I calculated the maximum atomic spin moment and maximum gap near the Fermi level of 9 point defects in crystals that contain magnesium with r2SCAN, running VASP 6.6.1, and set out the values in the table below. I did not relax the structures with the method used for the properties but beforehand, with PBEsol.

| crystal | crystal structure | defect | max. spin moment of an atom (μB) | max. gap near the Fermi level (eV) |
|---|---|---|---|---|
| Mg2TiGeO6 | R3 | Ga-doped, cell of 40 atoms | 0.10 | 3.791 |
| MgSiN2 | Pna2_1 | 25% Al | 0.13 | 4.299 |
| MgAl2O4 | Imma | Mg-on-Al antisite (4-fold site), cell of 28 atoms | 0.19 | 5.638 |
| Mg2Cd4Te3Se3 | P3m1 | Sb-doped, cell of 36 atoms | 0.29 | 1.067 |
| Mg5SeS4 | I-4m2 | 12.5% P | 0.32 | 2.976 |
| MgZn4O5 | R3m | 6.67% N | 0.48 | 1.339 |
| Mg3Br4F2 | I4/mmm | S-doped, cell of 36 atoms | 0.51 | 2.377 |
| Mg2GeSnN4 | Pc | 12.5% Cu | 0.55 | 1.064 |
| MgSe | zinc blende | Fe-doped, cell of 54 atoms | 3.44 | 1.603 |

I find that maximum atomic spin moment and maximum gap near the Fermi level tend to move in opposite directions: where the maximum atomic spin moment is larger, the maximum gap near the Fermi level is usually smaller. A counterexample: S-doped Mg3Br4F2 (maximum atomic spin moment 0.51 μB, maximum gap near the Fermi level 2.377 eV) and Sb-doped Mg2Cd4Te3Se3 (maximum atomic spin moment 0.29 μB, maximum gap near the Fermi level 1.067 eV). The maximum atomic spin moment of S-doped Mg3Br4F2 is larger, yet its maximum gap near the Fermi level is larger.